## Oxygen-doped crystals that contain nitrogen: substitution energy and density of states near the Fermi level

Each row gives one of 19 oxygen-doped crystals that contain nitrogen. The columns hold the substitution energy and density of states near the Fermi level, as calculated with PBEsol in VASP 6.6.1.

```
crystal    crystal structure                                                             defect  substitution energy (eV)  DOS within 0.4 eV of the Fermi level (states/eV per atom)
Ti3Zn3N                Fd-3m                                          O-doped, cell of 28 atoms                    -1.555                                                      0.703
W2MoN3                 P-6m2  O-doped, +2% biaxial strain in the (0001) plane, cell of 24 atoms                     0.170                                                      0.534
Zr2N                P4_2/mnm                                          O-doped, cell of 24 atoms                    -1.611                                                      0.502
Zr3InN2             P6_3/mmc                                          O-doped, cell of 36 atoms                    -1.407                                                      0.453
HfTi5N6                 C2/m                                          O-doped, cell of 24 atoms                    -1.446                                                      0.406
ZrN                NiAs type                                          O-doped, cell of 36 atoms                    -1.635                                                      0.392
HfTi4N5                 R-3m                                          O-doped, cell of 40 atoms                    -1.325                                                      0.384
TiN                   I4/mmm   O-doped, −1% biaxial strain in the (001) plane, cell of 32 atoms                    -1.535                                                      0.383
WMoN2                   P3m1                                          O-doped, cell of 32 atoms                    -0.809                                                      0.378
Ta2W3CN4               P-6m2                                          O-doped, cell of 40 atoms                    -2.683                                                      0.370
Ta3CN2                    Cm                                          O-doped, cell of 36 atoms                    -1.476                                                      0.368
Zr2HfNbN4              P-6m2                                          O-doped, cell of 32 atoms                    -1.177                                                      0.337
Zr5HfN6                 P2/m                                          O-doped, cell of 24 atoms                    -1.297                                                      0.322
Zr4HfN5                 Immm                                          O-doped, cell of 30 atoms                    -1.379                                                      0.318
Ti4BS2N                P-3m1                                          O-doped, cell of 32 atoms                    -0.889                                                      0.312
TaNb3N4                P-6m2                                          O-doped, cell of 32 atoms                    -0.533                                                      0.174
InBSbN                   R3m                                          O-doped, cell of 28 atoms                    -1.552                                                      0.162
GaIn2AsN2               Imm2                                          O-doped, cell of 30 atoms                    -2.428                                                      0.116
Ga2PN                    R3m                                          O-doped, cell of 28 atoms                    -1.815                                                      0.106
```

In this set, the substitution energy does not follow the density of states near the Fermi level in any clear way. O-doped Ta2W3CN4 and O-doped Ta3CN2 have nearly the same density of states near the Fermi level, at 0.370 states/eV per atom and 0.368 states/eV per atom. Their substitution energy differs clearly, at -2.683 eV and -1.476 eV. Defect energies refer to neutral defects. The reference for added or removed atoms is the pure elements.